**Change in volume per atom and distance to the site's neighbours across aluminium-doped crystals**

Below you'll find 16 aluminium-doped crystals with their change in volume per atom and distance to the site's neighbours. These are calculated values. The method was LDA, run in the unnamed plane-wave code.

<table>
<tr><th>crystal</th><th>crystal structure</th><th>defect</th><th>change in volume (%)</th><th>mean distance to neighbours (Å)</th></tr>
<tr><td>Co2B</td><td>I4/mcm</td><td>Al-doped, cell of 24 atoms</td><td>4.50</td><td>2.226</td></tr>
<tr><td>TiSiO4</td><td>P-6m2</td><td>Al-doped, cell of 36 atoms</td><td>1.78</td><td>1.727</td></tr>
<tr><td>FeCoNi2B4</td><td>Pm</td><td>Al-doped, cell of 32 atoms</td><td>1.67</td><td>2.186</td></tr>
<tr><td>ZnHg2Te3</td><td>Imm2</td><td>Al-doped, cell of 30 atoms</td><td>1.06</td><td>2.636</td></tr>
<tr><td>Zn3BeCd4Te8</td><td>Pm</td><td>Al-doped, cell of 32 atoms</td><td>0.96</td><td>2.664</td></tr>
<tr><td>Zr5Si2C3</td><td>R-3m</td><td>Al-doped, cell of 30 atoms</td><td>0.88</td><td>2.882</td></tr>
<tr><td>Si7Ge3</td><td>Cm</td><td>Al-doped, cell of 30 atoms</td><td>0.87</td><td>2.417</td></tr>
<tr><td>SiSn</td><td>Cm</td><td>Al-doped, cell of 32 atoms</td><td>0.29</td><td>2.593</td></tr>
<tr><td>VZn3</td><td>Cu3Au type</td><td>Al-doped, cell of 32 atoms</td><td>0.25</td><td>2.638</td></tr>
<tr><td>Y2Ga8Co</td><td>Cmmm</td><td>Al-doped, cell of 33 atoms</td><td>0.04</td><td>2.918</td></tr>
<tr><td>MnPt3</td><td>Cu3Au type</td><td>Al-doped, cell of 32 atoms</td><td>0.02</td><td>2.719</td></tr>
<tr><td>Mg5CdTe6</td><td>C2</td><td>Al-doped, cell of 36 atoms</td><td>-0.34</td><td>2.857</td></tr>
<tr><td>Si3SnC4</td><td>P-43m</td><td>Al-doped, cell of 64 atoms</td><td>-0.87</td><td>1.979</td></tr>
<tr><td>GaCuGe2O6</td><td>R3</td><td>Al-doped, cell of 40 atoms</td><td>-1.21</td><td>1.921</td></tr>
<tr><td>PtSn2</td><td>fluorite</td><td>Al-doped, cell of 24 atoms</td><td>-1.87</td><td>2.666</td></tr>
<tr><td>Cd2SnO4</td><td>Pbam</td><td>Al-doped, cell of 28 atoms</td><td>-2.89</td><td>1.941</td></tr>
</table>

In this set, the distance to the site's neighbours doesn't follow the change in volume per atom in any clear direction.